# Table of defect formation energy, outward shift of the neighbours and maximum shift of a host atom for point defects in crystals that contain nitrogen

The table below gives calculated defect formation energy, outward shift of the neighbours and maximum shift of a host atom for 7 point defects in crystals that contain nitrogen, obtained with SevenNet-l3i5 as implemented in SevenNet.

| crystal | crystal structure | defect | defect formation energy (eV) | mean outward shift of neighbours (Å) | max. shift of a host atom (Å) |
|---|---|---|---|---|---|
| GaAlN2 | Cm | N vacancy (site 2 of 6), cell of 23 atoms | 4.200 | −0.2 | 0.19 |
| HfBrN | – | Br vacancy, sheet, cell of 23 atoms | 2.704 | 0.1 | 0.15 |
| Sc5Al3N8 | P-6m2 | Al-on-Sc antisite (site 3 of 3), cell of 48 atoms | 0.562 | −0.1 | 0.15 |
| HfWN2 | P-6 | W vacancy (site 3 of 3), cell of 35 atoms | 0.513 | 0.1 | 0.13 |
| Si2GeN4 | P2_1/m | Si-on-Ge antisite, cell of 42 atoms | −2.460 | −0.1 | 0.09 |
| Si3Ge3N8 | P-6 | Si-on-Ge antisite, cell of 28 atoms | −2.437 | −0.1 | 0.09 |
| Ti3CN2 | Immm | N-on-C antisite, cell of 30 atoms | −1.676 | 0.0 | 0.01 |

At 0.19 Å, the maximum shift of a host atom of the N vacancy in GaAlN2 is the largest in the table, whereas that of the N-on-C antisite in Ti3CN2, at 0.01 Å, is the smallest. There is a broad tendency for a larger maximum shift of a host atom to go with a higher defect formation energy. The trend does not hold for the Si-on-Ge antisite in Si2GeN4 and the N-on-C antisite in Ti3CN2. Although the Si-on-Ge antisite in Si2GeN4 has the larger maximum shift of a host atom of the two (0.09 Å versus 0.01 Å), its defect formation energy of −2.460 eV is lower than that of the N-on-C antisite in Ti3CN2 (−1.676 eV).

Defect energies are given for neutral defects, with atoms exchanged with the pure elements.